**Maximum atomic spin moment and maximum gap near the Fermi level calculated for lead-doped crystals**

For 9 lead-doped crystals we calculated the maximum atomic spin moment and maximum gap near the Fermi level with HSE06, using VASP 6.6.1. The results are collected in the table below. The structures were not relaxed in this step but had already been optimised with PBE.

```
crystal     crystal structure                                                                defect  max. spin moment of an atom (μB)  max. gap near the Fermi level (eV)
AgBiP2S6                    –                                     Pb-doped, sheet, cell of 30 atoms                              0.06                                 1.4
Al6GaAs7                  R3m                                            Pb-doped, cell of 42 atoms                              0.10                                 0.8
Al2CdTe4                  I-4                                            Pb-doped, cell of 35 atoms                              0.12                                 1.1
Y3In2N5                  R-3m                                            Pb-doped, cell of 30 atoms                              0.16                                 0.8
GaAlN2                    R3m                                            Pb-doped, cell of 28 atoms                              0.21                                 1.7
AlN                  wurtzite  Pb-doped, −1.5% biaxial strain in the (0001) plane, cell of 36 atoms                              0.22                                 2.4
Sc3Al2InN6               P3m1                                            Pb-doped, cell of 36 atoms                              0.22                                 1.3
VAlO4                  P6_3mc                                            Pb-doped, cell of 36 atoms                              0.23                                 2.7
Al3GaO6                    R3                                            Pb-doped, cell of 40 atoms                              0.25                                 2.3
```

In general, the maximum atomic spin moment tends to be larger where the maximum gap near the Fermi level is larger. Pb-doped AgBiP2S6 and Pb-doped Y3In2N5 depart from this pattern: with 1.4 eV against 0.8 eV, Pb-doped AgBiP2S6 has the larger maximum gap near the Fermi level, yet its maximum atomic spin moment of 0.06 μB is smaller than the 0.16 μB found for Pb-doped Y3In2N5.